## Calculated volume per atom, Debye temperature and bulk modulus of crystals that contain gallium

Here we compare 18 crystals that contain gallium. For each one the table gives the volume per atom, Debye temperature and bulk modulus. The values come from GFN1-xTB calculations in tblite.

<table>
<tr><th>crystal</th><th>volume per atom (Å³)</th><th>elastic Debye temperature (K)</th><th>bulk modulus (GPa)</th></tr>
<tr><td>GaAs (R-3m)</td><td>25.4</td><td>262</td><td>49</td></tr>
<tr><td>AlGaIn3P5 (Cm)</td><td>24.3</td><td>317</td><td>70</td></tr>
<tr><td>Ga5In3P8 (P3m1)</td><td>23.6</td><td>331</td><td>71</td></tr>
<tr><td>AlGa2In2AsP4 (Cm)</td><td>23.5</td><td>319</td><td>69</td></tr>
<tr><td>Al5Ga3As4P4 (Cm)</td><td>23.4</td><td>304</td><td>49</td></tr>
<tr><td>Ga3InAsP3 (P3m1)</td><td>23.4</td><td>327</td><td>69</td></tr>
<tr><td>Ga4InAs2P3 (P1)</td><td>23.3</td><td>316</td><td>67</td></tr>
<tr><td>AlGa2As3 (C222)</td><td>23.2</td><td>289</td><td>59</td></tr>
<tr><td>Al3Ga4As7 (C2)</td><td>23.0</td><td>295</td><td>61</td></tr>
<tr><td>Ga4AsP3 (P-43m)</td><td>22.8</td><td>348</td><td>66</td></tr>
<tr><td>AlGa2As2P (P1)</td><td>22.8</td><td>284</td><td>44</td></tr>
<tr><td>Al2GaAs3 (Cc)</td><td>22.4</td><td>304</td><td>64</td></tr>
<tr><td>Ga6As5N (P3m1)</td><td>22.1</td><td>272</td><td>61</td></tr>
<tr><td>Al3GaAs2P2 (Pm)</td><td>21.8</td><td>372</td><td>67</td></tr>
<tr><td>Al4GaAsP4 (I-4)</td><td>21.6</td><td>423</td><td>69</td></tr>
<tr><td>Al5GaAsP5 (Pmm2)</td><td>21.6</td><td>427</td><td>69</td></tr>
<tr><td>VGa3O7 (R3m)</td><td>11.9</td><td>337</td><td>106</td></tr>
<tr><td>ScGa3O6 (R-3)</td><td>10.2</td><td>334</td><td>128</td></tr>
</table>

The bulk modulus of ScGa3O6 is 128 GPa. This is the highest value here. The lowest value belongs to AlGa2As2P, at 44 GPa. The table shows a trend. The Debye temperature is usually higher in crystals whose bulk modulus is higher. Ga4AsP3 has a bulk modulus of 66 GPa and a Debye temperature of 348 K. AlGaIn3P5 has a higher bulk modulus, 70 GPa. Its Debye temperature, 317 K, is nonetheless lower. This pair goes against the trend.